The table lists the ionisation energy, band gap and mean nearest-neighbour distance of 18 films that contain silicon. All values were calculated with r2SCAN in VASP.

| crystal | crystal structure | film | ionisation energy (eV) | band gap (eV) | mean nearest-neighbour distance (Å) |
|---|---|---|---|---|---|
| Rb2SiF6(110) | Fm-3m | 11.9 Å | 8.510 | 7.7 | 1.968 |
| SiO2(100) | I4_1/amd | 7.0 Å | 7.450 | 5.2 | 1.692 |
| ZnSi2SnO6(001) | C2/c | 5.1 Å | 7.057 | 4.5 | 1.686 |
| ThSiO4(110) | I4_1/amd | 5.0 Å | 7.089 | 4.4 | 1.755 |
| SiGeO4(001) | P2/c | 9.3 Å | 7.748 | 4.1 | 1.711 |
| CaLi2SiO4(100) | I-42m | 5.0 Å | 6.861 | 4.0 | 1.772 |
| MgSiN2(010) | Pna2_1 | 16.2 Å | 5.665 | 3.6 | 1.800 |
| ZnSiO3(11-20) | R3m | 6.3 Å | 6.615 | 3.4 | 1.730 |
| SnSiO4(100) | P-42_1m | 4.5 Å | 8.337 | 3.4 | 1.684 |
| CuSi2N3(110) | Cmc2_1 | 4.7 Å | 5.497 | 3.0 | 1.714 |
| HfSiO4(010) | Cmmm | 6.6 Å | 7.612 | 2.7 | 1.816 |
| HfSiC2(11-20) | P3m1 | 6.7 Å | 3.829 | 1.4 | 1.900 |
| TiSi3C4(11-20) | P3m1 | 6.3 Å | 5.043 | 1.3 | 1.830 |
| CdSiSbN(11-20) | P3m1 | 9.8 Å | 4.896 | 1.0 | 2.030 |
| SiC(100) | C2/m | 10.0 Å | 4.351 | 1.0 | 1.724 |
| Si2GeSnC2(100) | I-4m2 | 3.5 Å | 4.082 | 0.5 | 1.954 |
| NbSi3C4(11-20) | R3m | 6.3 Å | 4.643 | 0.4 | 1.841 |
| NbSiC2(11-20) | R3m | 6.4 Å | 4.174 | 0.1 | 1.886 |

Rb2SiF6(110) has the highest ionisation energy, with 8.510 eV. HfSiC2(11-20) has the lowest, with 3.829 eV. Crystals with a larger band gap mostly have a higher ionisation energy as well. An exception is ZnSi2SnO6(001). Its band gap of 4.5 eV is larger than the 3.4 eV of SnSiO4(100). Its ionisation energy of 7.057 eV is lower than the 8.337 eV of SnSiO4(100). Take the 6 crystals that contain carbon. Their ionisation energies average 4.354 eV. The remaining crystals average 6.945 eV.